For 7 crystals of 5 elements, the table gives the Poisson's ratio, longitudinal speed of sound, bulk modulus and mean nearest-neighbour distance, as calculated with MACE-MPA-0+D3(BJ) in MACE.

```
crystal        structure  Poisson's ratio  longitudinal speed of sound (km/s)  bulk modulus (GPa)  mean nearest-neighbour distance (Å)
CaMg2ZnCd2Se6         Cm           0.3901                               3.756                45.5                               2.5659
ScTaNbAlO8            Cm           0.3345                               7.035               166.6                               1.9128
Al2Ga5InSb2P6         Pm           0.3266                               5.016                71.8                               2.4009
BaSrZrTiO6           I-4           0.2840                               6.890               160.1                               2.1470
Y2BiSb3Br2O8        I4mm           0.2768                               4.806                90.5                               2.3308
BaSrZrTiO6          Pmm2           0.2580                               6.594               136.0                               2.1186
BaSrHfTiO6         F-43m           0.2504                               6.750               172.5                               2.1672
```

In most cases, the crystal with the higher longitudinal speed of sound also has the higher bulk modulus. This does not hold for ScTaNbAlO8 and BaSrHfTiO6. The longitudinal speed of sound of ScTaNbAlO8, 7.035 km/s, exceeds the 6.750 km/s of BaSrHfTiO6, but the bulk modulus of ScTaNbAlO8 is lower: 166.6 GPa against 172.5 GPa. The longitudinal speed of sound is highest for ScTaNbAlO8 (7.035 km/s) and lowest for CaMg2ZnCd2Se6 (3.756 km/s). Some of these crystals exist only on paper, and calculations of this kind do not show which of them can be made.